We calculated the surface energy and work function for 8 films that contain silicon with r2SCAN+D3(BJ)-ATM in the unnamed plane-wave code. The results are given in the table.

| crystal | crystal structure | film | surface energy (J/m²) | work function (eV) |
|---|---|---|---|---|
| NbSiAs(100) | P4/nmm | 10.4 Å | 2.23 | 4.5 |
| WSiGe(110) | I4mm | 13.9 Å | 2.42 | 4.3 |
| HfTiSi3Ge(100) | C2 | 4.3 Å | 1.68 | 4.1 |
| ThCu2Si2(100) | I4/mmm | 6.1 Å | 1.94 | 4.2 |
| Ti3MoSi2C6(100) | C2 | 9.7 Å | 1.73 | 3.9 |
| TiWSi2Ge2(110) | F222 | 4.1 Å | 1.99 | 4.2 |
| ThGaSi(100) | I-4m2 | 6.2 Å | 1.42 | 3.8 |
| RuSi(001) | P2_13 | 11.8 Å | 2.55 | 4.6 |

In this set, the surface energy ranged from 1.42 J/m² for ThGaSi(100) to 2.55 J/m² for RuSi(001). When the crystals were compared by work function and by surface energy, a larger work function was mostly matched by a higher surface energy. One exception was NbSiAs(100). Its work function of 4.5 eV was larger than the 4.3 eV of WSiGe(110), but its surface energy of 2.23 J/m² was lower than the 2.42 J/m² of WSiGe(110).